# Debye temperature, volume per atom and elastic constant C13 of crystals that contain zirconium

Each row is one of 6 crystals that contain zirconium. The columns give Debye temperature, volume per atom and elastic constant C13. Every value was calculated with HSE06, using VASP 6.6.1.

| crystal | structure | elastic Debye temperature (K) | volume per atom (Å³) | C13 (GPa) |
|---|---|---|---|---|
| ZrSiSe4 | I4_1/amd | 306.0 | 24.724 | 50.2 |
| ZrSiS4 | I4_1/amd | 442.2 | 21.038 | 62.6 |
| Zr2SiGeO8 | I-4m2 | 656.2 | 11.301 | 152.1 |
| ZrHfSiGeO8 | I-4m2 | 606.6 | 11.182 | 152.9 |
| ZrSiGeSnO8 | I-4m2 | 616.0 | 11.180 | 152.3 |
| ZrSiO4 | I4_1/amd | 721.6 | 10.887 | 155.9 |

Sorting by elastic constant C13 roughly reverses the order by volume per atom. The crystals with a higher elastic constant C13 mostly show a smaller volume per atom. ZrHfSiGeO8 goes against this trend. Its elastic constant C13 is higher than that of ZrSiGeSnO8, 152.9 GPa against 152.3 GPa. Yet its volume per atom is larger, 11.182 Å³ against 11.180 Å³. Split the table by whether the crystals contain germanium. The 3 that do average 11.221 Å³ in volume per atom. The rest average 18.883 Å³.